# Crystals that contain oxygen: Young's modulus and bulk modulus

For 10 crystals that contain oxygen, Young's modulus and bulk modulus were calculated with MACE-MPA-0, using MACE. The results are tabulated below. Whether all of these crystals can be made is not settled by calculations of this kind. Some are known only on paper.

```json
[
  {"crystal": "ZnCdO2", "structure": "P-4m2", "Young's modulus (GPa)": 74.0, "bulk modulus (GPa)": 109},
  {"crystal": "ZrZnSeO2", "structure": "P4/mmm", "Young's modulus (GPa)": 93.5, "bulk modulus (GPa)": 94},
  {"crystal": "BaCaMg2O4", "structure": "P4/mmm", "Young's modulus (GPa)": 96.5, "bulk modulus (GPa)": 88},
  {"crystal": "Ba2TiPbO6", "structure": "Amm2", "Young's modulus (GPa)": 121.6, "bulk modulus (GPa)": 84},
  {"crystal": "SrSn2PbO6", "structure": "Amm2", "Young's modulus (GPa)": 183.0, "bulk modulus (GPa)": 123},
  {"crystal": "ZnBe3O4", "structure": "Amm2", "Young's modulus (GPa)": 188.3, "bulk modulus (GPa)": 158},
  {"crystal": "TiO2", "structure": "Pbca", "Young's modulus (GPa)": 199.3, "bulk modulus (GPa)": 184},
  {"crystal": "Pt3RhO8", "structure": "P2/m", "Young's modulus (GPa)": 201.2, "bulk modulus (GPa)": 172},
  {"crystal": "AlInO3", "structure": "R3c", "Young's modulus (GPa)": 231.6, "bulk modulus (GPa)": 167},
  {"crystal": "ZrHfTaO6", "structure": "P-3m1", "Young's modulus (GPa)": 241.7, "bulk modulus (GPa)": 262}
]
```

Young's modulus ranges from 74.0 GPa for ZnCdO2 to 241.7 GPa for ZrHfTaO6. A higher bulk modulus generally goes with a higher Young's modulus, though not in every case. ZnCdO2 and Ba2TiPbO6 break the pattern. Bulk modulus: 109 GPa for ZnCdO2, 84 GPa for Ba2TiPbO6. Young's modulus: 74.0 GPa for ZnCdO2, 121.6 GPa for Ba2TiPbO6, so the Young's modulus of ZnCdO2 is lower. TiO2 is also an exception: it has the higher bulk modulus (184 GPa against 167 GPa for AlInO3), yet its Young's modulus is lower, at 199.3 GPa against 231.6 GPa. The 3 crystals that contain zinc have a mean Young's modulus of 118.6 GPa. The others average 182.1 GPa.